The table lists the Fermi velocity and density of states near the Fermi level of 15 crystals of two elements, calculated with AM05 in Quantum ESPRESSO 7.5. The crystal structures had been relaxed with PBEsol before these calculations.

| crystal | mean Fermi velocity (×10⁵ m/s) | DOS within 0.2 eV of the Fermi level (states/eV per atom) |
|---|---|---|
| CoSi2 (fluorite) | 7.63 | 0.34 |
| FeCo (CsCl type) | 3.99 | 0.68 |
| GaP (WC type) | 10.65 | 0.40 |
| NbO2 (fluorite) | 1.95 | 1.14 |
| MnFe3 (P2/m) | 2.51 | 1.06 |
| FePd3 (Cu3Au type) | 2.75 | 0.90 |
| NbMo3 (R-3m) | 7.49 | 0.48 |
| CuW (P4/nmm) | 3.96 | 0.53 |
| GaP (NiAs type) | 7.62 | 0.36 |
| CrN (NiAs type) | 3.69 | 0.71 |
| CsSi (Cmcm) | 3.27 | 0.58 |
| GeS (WC type) | 7.42 | 0.30 |
| Pt2Si (I4/mmm) | 10.55 | 0.25 |
| NbN (NiAs type) | 4.32 | 0.31 |
| MgPb (Pmma) | 11.68 | 0.41 |

The density of states near the Fermi level mostly fell as the Fermi velocity rose across the table. MgPb (Fermi velocity 11.68 ×10⁵ m/s, density of states near the Fermi level 0.41 states/eV per atom) and GeS (Fermi velocity 7.42 ×10⁵ m/s, density of states near the Fermi level 0.30 states/eV per atom) did not fit: the crystal with the higher Fermi velocity had the higher density of states near the Fermi level. The density of states near the Fermi level was highest for NbO2, with 1.14 states/eV per atom, and lowest for Pt2Si, with 0.25 states/eV per atom.